Volume per atom and minimum optical phonon frequency of crystals that contain silicon

Here are the volume per atom and minimum optical phonon frequency I got for 15 crystals that contain silicon. All values were calculated in VASP with PBEsol.

<table>
<tr><th>crystal</th><th>volume per atom (Å³)</th><th>min. optical phonon at Γ (cm⁻¹)</th></tr>
<tr><td>CrCoRuSi (F-43m)</td><td>11.749</td><td>219.05</td></tr>
<tr><td>Si2C (Imm2)</td><td>12.833</td><td>185.13</td></tr>
<tr><td>WSi2 (P6_222)</td><td>13.324</td><td>154.62</td></tr>
<tr><td>Sc2Si2O7 (C2/m)</td><td>11.502</td><td>140.31</td></tr>
<tr><td>CoPdSi2 (Pmc2_1)</td><td>12.864</td><td>129.88</td></tr>
<tr><td>SnSiO4 (I4_1/amd)</td><td>10.702</td><td>128.07</td></tr>
<tr><td>BaAlSi (P-6m2)</td><td>26.869</td><td>114.45</td></tr>
<tr><td>HfSiO (P4/nmm)</td><td>12.706</td><td>108.16</td></tr>
<tr><td>HfPdRuSi2 (I-4m2)</td><td>15.101</td><td>94.56</td></tr>
<tr><td>NaCdSi (P4/nmm)</td><td>22.463</td><td>84.12</td></tr>
<tr><td>SiGe2 (Imm2)</td><td>21.728</td><td>83.27</td></tr>
<tr><td>SiSe2 (Cc)</td><td>26.890</td><td>36.50</td></tr>
<tr><td>SiO2 (Imma)</td><td>18.775</td><td>-61.60</td></tr>
<tr><td>ZrSiO4 (P2_1/c)</td><td>10.043</td><td>-100.33</td></tr>
<tr><td>Co2ReSi (Heusler)</td><td>11.683</td><td>-105.32</td></tr>
</table>

The smallest volume per atom belonged to ZrSiO4 (10.043 Å³) and the largest volume per atom to SiSe2 (26.890 Å³). Across these crystals, knowing the minimum optical phonon frequency told little about the volume per atom. In the phonon table, a negative frequency stood for an imaginary one, which meant the structure was not stable in this form.